Below are the defect formation energy, outward shift of the neighbours and maximum shift of a host atom of 8 point defects in crystals that contain aluminium. None of these values is measured: each was calculated with PET-OMat-S, using UPET.

| crystal | crystal structure | defect | defect formation energy (eV) | mean outward shift of neighbours (Å) | max. shift of a host atom (Å) |
|---|---|---|---|---|---|
| Al2GaInP4 | P3m1 | In-on-P antisite (next to 3 Ga and 1 In), cell of 32 atoms | 2.5 | 0.19 | 0.224 |
| AlCo | R-3m | Co vacancy, cell of 31 atoms | 1.4 | 0.03 | 0.088 |
| TiAl2Mo3C2 | P3m1 | Al-on-Mo antisite (site 2 of 3), cell of 32 atoms | 0.7 | -0.02 | 0.041 |
| Sc2AlIn2N5 | Imm2 | N vacancy (site 1 of 5), cell of 29 atoms | 1.6 | -0.02 | 0.129 |
| Al3Ga3SbAs5 | P3m1 | As vacancy (site 2 of 5), cell of 47 atoms | 3.7 | -0.16 | 0.387 |
| Al5GaAs2N4 | P3m1 | N vacancy (site 3 of 4), cell of 35 atoms | 2.3 | -0.20 | 0.696 |
| Al4Ga3As7 | R3m | As vacancy (site 7 of 7), cell of 41 atoms | 3.7 | -0.21 | 0.237 |
| LiAl | Fd-3m | Al vacancy, cell of 31 atoms | 0.9 | -0.21 | 0.430 |

If the crystals are compared in pairs, the one with the larger outward shift of the neighbours usually has the smaller maximum shift of a host atom. The In-on-P antisite in Al2GaInP4 and the Al-on-Mo antisite in TiAl2Mo3C2 go against this tendency. The outward shift of the neighbours is larger for the In-on-P antisite in Al2GaInP4 (0.19 Å) than for the Al-on-Mo antisite in TiAl2Mo3C2 (-0.02 Å), whereas the maximum shift of a host atom of the In-on-P antisite in Al2GaInP4, 0.224 Å, is larger than that of the Al-on-Mo antisite in TiAl2Mo3C2, 0.041 Å. The mean outward shift of the neighbours is -0.19 Å among the 3 crystals that contain arsenic and -0.01 Å among the remainder.

All defects are neutral, and their energies refer to atoms exchanged with the pure elements.